Mean nearest-neighbour distance, effective hole mass and bulk modulus for crystals that contain oxygen

Listed are 15 crystals that contain oxygen with their mean nearest-neighbour distance, effective hole mass and bulk modulus, all computed at the PBEsol level in the unnamed code. Such calculations leave open whether all of these crystals can be made, and some have never existed beyond paper.

| crystal | structure | mean nearest-neighbour distance (Å) | hole mass (mₑ) | bulk modulus (GPa) |
|---|---|---|---|---|
| NbInPb2O6 | Amm2 | 2.032 | 0.691 | 94.34 |
| GaPO4 | C222_1 | 1.589 | 3.621 | 17.08 |
| HfO2 | fluorite | 2.184 | 0.710 | 264.53 |
| SiCO4 | P2_1 | 1.454 | 2.591 | 58.85 |
| TiO2 | I4_1/amd | 1.928 | 1.405 | 191.66 |
| PaYO4 | I4_1/amd | 2.288 | 1.137 | 209.49 |
| YScO3 | Pmn2_1 | 2.164 | 2.557 | 158.59 |
| SiC3O8 | C2 | 1.390 | 1.787 | 89.17 |
| TaNbGa2O8 | I-42d | 1.964 | 1.261 | 181.90 |
| Ba3Bi2O6 | I4/mmm | 2.306 | 0.190 | 77.93 |
| Hf2SiGeO8 | Cmm2 | 1.873 | 2.113 | 229.17 |
| WTeO6 | R32 | 1.908 | 4.277 | 75.73 |
| SrCaO4 | C2/m | 1.793 | 1.288 | 79.79 |
| Ti2GeSnO8 | Pmmm | 1.946 | 1.615 | 216.68 |
| Sr2Ca2Sb2O | Imm2 | 2.750 | 0.263 | 44.07 |

Crystals with a larger mean nearest-neighbour distance mostly have a smaller effective hole mass. The tendency fails for YScO3 compared with SrCaO4: mean nearest-neighbour distance 2.164 Å against 1.793 Å, yet effective hole mass 2.557 mₑ against 1.288 mₑ, so its effective hole mass is larger despite its larger mean nearest-neighbour distance. The mean nearest-neighbour distance of TiO2 (1.928 Å) nearly matches that of WTeO6 (1.908 Å), while the effective hole mass differs clearly, 1.405 mₑ against 4.277 mₑ.